The band gaps of crystals that contain oxygen

In the table below are the band gaps of 8 crystals that contain oxygen. These values were not taken from elsewhere but calculated by us with PBE+U in ABINIT 10.8.3. We took the crystal structures as relaxed earlier with PBEsol. The mean atomic mass depends only on the formula, so it is not an outcome of the calculations.

| crystal | mean atomic mass (u) | band gap (eV) |
|---|---|---|
| SiPbCO (P3m1) | 66 | 0.000 |
| CdO (rock salt) | 64 | 0.000 |
| EuSiCO (P3m1) | 52 | 0.000 |
| NiO (rock salt) | 37 | 2.608 |
| BaCaTi2O6 (Pm) | 37 | 2.469 |
| ZrTiO4 (P-4m2) | 34 | 2.807 |
| TiVO4 (Cmmm) | 27 | 0.806 |
| MgO (rock salt) | 20 | 4.750 |

Looking across the table, the band gap and the mean atomic mass mostly move in opposite directions, so that a larger band gap usually comes with a lower mean atomic mass. The comparison between NiO and TiVO4 runs the other way. Although the band gap of NiO is larger, at 2.608 eV against 0.806 eV, its mean atomic mass is higher, at 37 u against 27 u.